With PBE in the unnamed code, we calculate the elastic constant C11 and Poisson's ratio of 7 crystals that contain hydrogen and list them below.

```
crystal	structure	C11 (GPa)	Poisson's ratio
AgHF2	R-3m	41	0.44
YHF	half-Heusler	123	0.32
ScHF	half-Heusler	143	0.35
LaHS	P4/nmm	144	0.27
NdHS	P4/nmm	148	0.25
LuHS	P4/nmm	188	0.23
CrH2	fluorite	293	0.24
```

We find the highest elastic constant C11 for CrH2, at 293 GPa, and the lowest elastic constant C11 for AgHF2, at 41 GPa. The Poisson's ratio and the elastic constant C11 mostly move in opposite directions in this table. Compare ScHF and YHF. The Poisson's ratio of ScHF is higher, 0.35 against 0.32, but its elastic constant C11 is higher: 143 GPa against 123 GPa.